We start from 14 crystals of four elements. For each of them the table gives the density, minimum direct gap and mean nearest-neighbour distance, calculated at the PBEsol level with VASP.

\begin{tabular}{lrrr}
\hline
crystal & density (g/cm³) & minimum direct gap (eV) & mean nearest-neighbour distance (Å) \\
\hline
SrYbMg4Sb4 (P2/m) & 4.9 & 0.698 & 2.925 \\
K2TeI3Cl3 (R3m) & 3.4 & 1.961 & 2.891 \\
K3Li3AsP (R3m) & 1.9 & 1.224 & 2.772 \\
CdBiS2Br (C2/m) & 6.4 & 1.727 & 2.638 \\
Al4Ga2Sb5As (Cm) & 4.6 & 0.467 & 2.593 \\
Al3In2SbAs4 (R3m) & 4.6 & 0.285 & 2.509 \\
Al2GaIn4P7 (R3m) & 4.1 & 0.833 & 2.424 \\
Zn4CdSe3S2 (R3m) & 5.0 & 1.192 & 2.388 \\
Sr2ZrHfO6 (Pmm2) & 6.4 & 3.775 & 2.166 \\
TiSn2Pb3O9 (Pm) & 8.7 & 1.998 & 2.060 \\
Al2AgAuO4 (P-6m2) & 8.0 & 1.798 & 1.964 \\
CaHfAl2O6 (R32) & 6.3 & 3.903 & 1.929 \\
NaLiH2S2 (Pm) & 1.6 & 3.225 & 1.779 \\
BaGeP2O8 (C2/m) & 4.2 & 4.503 & 1.668 \\
\hline
\end{tabular}

In this table the mean nearest-neighbour distance and the density show no clear relation to each other. The density ranges from 1.6 g/cm³ for NaLiH2S2 to 8.7 g/cm³ for TiSn2Pb3O9.

Calculations of this kind do not tell us whether all of these crystals can be made, and some of them exist only on paper.